# Data brief: bulk modulus and minimum optical phonon frequency of crystals of space group R-3 that contain molybdenum

This brief covers 9 crystals of space group R-3 that contain molybdenum. For each, it gives bulk modulus and minimum optical phonon frequency. The values come from PET-OMat-S calculations run in UPET.

| crystal | bulk modulus (GPa) | min. optical phonon at Γ (cm⁻¹) |
|---|---|---|
| BaMoB2O6 | 96.4 | 91 |
| W3MoO12 | 169.1 | -167 |
| Li2MoGeO6 | 149.4 | 81 |
| Al10CoMo | 114.9 | 108 |
| Li2IrMoO6 | 153.7 | 66 |
| NdMo6Te8 | 57.3 | 33 |
| NbAl10Mo | 106.2 | 148 |
| Al10CuMo | 102.8 | 54 |
| TlMo6Te8 | 38.8 | 31 |

W3MoO12 has the highest bulk modulus in the table: 169.1 GPa. TlMo6Te8 has the lowest: 38.8 GPa. Knowing the minimum optical phonon frequency of a crystal here says little about its bulk modulus.

In the table below, a negative frequency denotes an imaginary one. A structure with an imaginary frequency is not stable in this form.